For 12 manganese-doped crystals, the table gives the gap between filled and empty levels and maximum atomic spin moment. The values come from calculations with PBE, carried out in CP2K.

```
crystal    crystal structure                                                                defect  gap between filled and empty levels (eV)  max. spin moment of an atom (μB)
GaN                 wurtzite  Mn-doped, +4.5% biaxial strain in the (0001) plane, cell of 36 atoms                                     0.254                              3.88
MgZn5O6                   R3                                            Mn-doped, cell of 24 atoms                                     0.000                              4.73
MgZnO2                Pmn2_1                                            Mn-doped, cell of 32 atoms                                     0.413                              4.75
ScFeBi2O6                 R3                                            Mn-doped, cell of 40 atoms                                     0.510                              4.14
RuP2                    Pnnm                                            Mn-doped, cell of 24 atoms                                     0.020                              1.27
MgZnCdO3                P3m1                                            Mn-doped, cell of 24 atoms                                     0.000                              4.74
YF3                ReO3 type                                            Mn-doped, cell of 32 atoms                                     0.000                              3.92
ZnSb2O4             P4_2/mbc                                            Mn-doped, cell of 28 atoms                                     0.473                              4.75
Si                   diamond                                            Mn-doped, cell of 54 atoms                                     0.000                              3.71
ScBiO3                   R3c                                            Mn-doped, cell of 30 atoms                                     1.086                              3.87
ScZnInO4                Imma                                            Mn-doped, cell of 28 atoms                                     0.150                              3.88
TiVO3                    R-3                                            Mn-doped, cell of 40 atoms                                     0.285                              4.52
```

Mn-doped GaN and Mn-doped ScBiO3 have nearly the same maximum atomic spin moment, 3.88 μB and 3.87 μB. Their gaps between filled and empty levels differ clearly, at 0.254 eV and 1.086 eV. In these data, the maximum atomic spin moment and the gap between filled and empty levels appear unrelated. Averaged over the 3 crystals that contain scandium, the gap between filled and empty levels is 0.582 eV. For the remaining crystals the mean is 0.161 eV.